The table brings together 10 crystals that contain cadmium and their volume per atom and density, every figure the result of a calculation with RPBE, run in VASP.

| crystal | volume per atom (Å³) | density (g/cm³) |
|---|---|---|
| CdSe (wurtzite) | 31.2 | 5.1 |
| CdSnAs2 (I-42d) | 30.5 | 5.2 |
| CdO (rock salt) | 14.1 | 7.5 |
| CdS (zinc blende) | 27.2 | 4.4 |
| CdSe (rock salt) | 24.6 | 6.4 |
| CdF2 (fluorite) | 14.5 | 5.7 |
| CdS (rock salt) | 21.6 | 5.5 |
| CdTe (zinc blende) | 38.0 | 5.2 |
| CdO (wurtzite) | 17.7 | 6.0 |
| CdS (wurtzite) | 27.2 | 4.4 |

CdTe has the largest volume per atom in the table, 38.0 Å³, and CdO (rock salt) the smallest volume per atom, 14.1 Å³. Where the volume per atom is larger, the density is usually lower.

The trend is not without exceptions. The volume per atom of CdTe is larger than that of CdS (zinc blende), 38.0 Å³ compared with 27.2 Å³, but the density of CdTe is higher: 5.2 g/cm³ against 4.4 g/cm³. Although CdTe has the larger volume per atom, it is still denser than CdS (zinc blende). This comes down entirely to atomic mass: the average atom in CdTe weighs 120 u, compared with 72 u for CdS (zinc blende). Where only one element changes, going down a group of the periodic table, the volume per atom climbs each time (CdO (rock salt) 14.1 Å³, CdS (rock salt) 21.6 Å³, CdSe (rock salt) 24.6 Å³).